Using r2SCAN in GPAW 26.7.0, we calculated the formation energy and band gap of 10 crystals that contain phosphorus, and the results are listed below. The mean atomic mass is not a calculated result. It follows directly from the formula.

| crystal | formation energy (eV/atom) | band gap (eV) | mean atomic mass (u) |
|---|---|---|---|
| Al2PN (P-4m2) | -0.92 | 1.74 | 24.74 |
| MgCdSi2P4 (I-4) | -0.41 | 1.73 | 39.60 |
| Al6As5P (Pm) | -0.65 | 1.71 | 47.29 |
| Ga4As3P (P-4m2) | -0.47 | 1.25 | 66.83 |
| In2B3P2N3 (Cm) | -0.13 | 0.91 | 36.60 |
| Ga4SbAs2P (Amm2) | -0.37 | 0.22 | 72.68 |
| In2AsP (Imma) | -0.12 | 0.00 | 83.88 |
| Y3Sc3FeSbP (Pm) | -0.66 | 0.00 | 67.80 |
| TaAsP (C2/m) | -0.64 | 0.00 | 95.62 |
| ZnSnSbP (Pmm2) | -0.14 | 0.00 | 84.21 |

On the whole, mean atomic mass and band gap pull in opposite directions here: where the mean atomic mass is higher, the band gap is usually smaller. Counterexample: Al6As5P, mean atomic mass 47.29 u, band gap 1.71 eV, against In2B3P2N3, mean atomic mass 36.60 u, band gap 0.91 eV. The mean atomic mass is higher for Al6As5P, the band gap larger.